## Calculated work function and density of states near the Fermi level of films with (11-20) faces

The table below gives the work function and density of states near the Fermi level of 8 films with (11-20) faces, which I calculated with r2SCAN in the unnamed plane-wave code. Before these calculations, I relaxed all structures with PBEsol.

```
crystal          crystal structure   film  work function (eV)  DOS within 0.2 eV of the Fermi level (states/eV per atom)
Zr2CN(11-20)                  R-3m  9.8 Å                 3.0                                                        0.4
ZrHfCO(11-20)                  R3m  8.1 Å                 3.2                                                        0.5
HfTaC2(11-20)                 R-3m  8.0 Å                 3.6                                                        0.2
TiWC2(11-20)                  R-3m  4.6 Å                 4.2                                                        0.4
TaWMoP3(11-20)                P3m1  8.1 Å                 4.5                                                        0.7
CuAuSn2(11-20)               P-6m2  8.5 Å                 4.5                                                        0.3
In2Ni2Au(11-20)               P3m1  6.4 Å                 4.5                                                        0.6
Ge3Pb(11-20)                  P3m1  6.3 Å                 4.9                                                        0.4
```

There is no evident tendency linking work function and density of states near the Fermi level among these entries. TaWMoP3(11-20) has the highest density of states near the Fermi level in the table, at 0.7 states/eV per atom, and HfTaC2(11-20) the lowest, at 0.2 states/eV per atom.